For 10 crystals of the CsCl type, the basal-plane Drude plasma energy and density were calculated with VASP at the PBEsol level. The results are given in the table.

```
crystal,basal-plane Drude plasma energy (eV),density (g/cm³)
ZnAu,9.478,14.2
NbMo,8.535,9.6
InPd,7.778,10.7
FeCo,6.386,8.7
AlFe,5.919,6.0
VFe,5.637,7.7
CaLi,5.356,1.3
TiRu,4.995,8.8
TiFe,3.814,7.0
ScAl,3.485,3.2
```

The basal-plane Drude plasma energy ranges from 3.485 eV for ScAl to 9.478 eV for ZnAu. Crystals with a higher density tend to have a higher basal-plane Drude plasma energy as well. A departure from this tendency is seen for TiRu and AlFe. Although the density of TiRu (8.8 g/cm³) is higher than that of AlFe (6.0 g/cm³), its basal-plane Drude plasma energy is lower, at 4.995 eV against 5.919 eV.